This table reports calculated density of states near the Fermi level, distance to the site's neighbours and change in volume per atom for 10 tin-doped crystals that contain silicon. The calculations were made with HSE06 in the unnamed plane-wave code.

| crystal | crystal structure | defect | DOS within 0.4 eV of the Fermi level (states/eV per atom) | mean distance to neighbours (Å) | change in volume (%) |
|---|---|---|---|---|---|
| Cr3Si | Pm-3n | Sn-doped, cell of 32 atoms | 0.5 | 2.68 | 3.182 |
| FeSi | CsCl type | Sn-doped, cell of 32 atoms | 0.1 | 2.45 | 3.059 |
| PtSi | Pnma | Sn-doped, cell of 32 atoms | 0.2 | 2.82 | 2.989 |
| Pt2Si | I4/mmm | Sn-doped, cell of 24 atoms | 0.3 | 2.76 | 2.613 |
| Hf3Si2 | P4/mbm | Sn-doped, cell of 30 atoms | 0.5 | 2.84 | 1.836 |
| Si2Ge9C | P3m1 | Sn-doped, cell of 36 atoms | 0.1 | 2.57 | 1.813 |
| Nb3Si | Pm-3n | Sn-doped, cell of 32 atoms | 0.9 | 2.94 | 1.674 |
| MnAl2Si | P6_3/mmc | Sn-doped, cell of 32 atoms | 0.3 | 2.74 | 1.532 |
| Zr5Si3 | P6_3/mcm | Sn-doped, cell of 32 atoms | 0.4 | 2.99 | 1.529 |
| Y5Si3 | P6_3/mcm | Sn-doped, cell of 32 atoms | 0.4 | 3.26 | 1.301 |

Crystals with a larger change in volume per atom mostly have a smaller distance to the site's neighbours. Compared with Sn-doped Si2Ge9C, Sn-doped PtSi has a larger change in volume per atom, 2.989 % against 1.813 %. Its distance to the site's neighbours, however, is larger: 2.82 Å for Sn-doped PtSi and 2.57 Å for Sn-doped Si2Ge9C. Of the crystals in the table, Sn-doped Y5Si3 has the largest distance to the site's neighbours (3.26 Å) and Sn-doped FeSi the smallest (2.45 Å).